**Computed densities of states near the Fermi level of crystals of space group Cmmm that contain oxygen**

For 6 crystals of space group Cmmm that contain oxygen, the table gives densities of states near the Fermi level. The values come from TPSS calculations run in VASP 6.6.1. The structures used here had earlier been relaxed with r2SCAN. Only the mean atomic mass is not calculated. It is fixed by the formula.

| crystal | DOS within 0.2 eV of the Fermi level (states/eV per atom) | mean atomic mass (u) |
|---|---|---|
| Ni2PbO3 | 0.5 | 62.1 |
| IrRuO4 | 0.4 | 59.5 |
| NbRuO4 | 0.6 | 43.0 |
| IrWO4 | 0.3 | 73.3 |
| VIrO4 | 0.6 | 51.2 |
| InWO4 | 0.2 | 60.4 |

Crystals with a higher density of states near the Fermi level mostly have a lower mean atomic mass. Compare Ni2PbO3 with IrRuO4. Ni2PbO3 has the higher density of states near the Fermi level, 0.5 states/eV per atom against 0.4 states/eV per atom, and still its mean atomic mass of 62.1 u is higher than the 59.5 u of IrRuO4.